Results for crystals that contain tin: isotopically pure lattice thermal conductivity at 300 K and elastic constant C44

For 7 crystals that contain tin, the isotopically pure lattice thermal conductivity at 300 K and elastic constant C44 were computed at the PBEsol level in VASP and are listed here.

```
crystal	structure	lattice thermal conductivity at 300 K, single isotopes (W/(m K))	C44 (GPa)
RbSnAs	P6_3mc	2.0	16.6
CdSnO3	R-3	7.6	31.4
HfPdSn	half-Heusler	16.1	73.4
TiPtSn	half-Heusler	19.4	70.0
HfNiSn	half-Heusler	19.5	78.8
Si2Sn	I-4m2	35.4	52.9
SnC	zinc blende	323.2	118.3
```

In most cases, the crystals with the higher isotopically pure lattice thermal conductivity at 300 K also showed the higher elastic constant C44. The trend did not hold for Si2Sn and HfPdSn: Si2Sn had the higher isotopically pure lattice thermal conductivity at 300 K (35.4 W/(m K), against 16.1 W/(m K) for HfPdSn), but its elastic constant C44, 52.9 GPa, was lower than that of HfPdSn, 73.4 GPa. The highest elastic constant C44 in the table was found for SnC, at 118.3 GPa. The lowest elastic constant C44 was that of RbSnAs, at 16.6 GPa.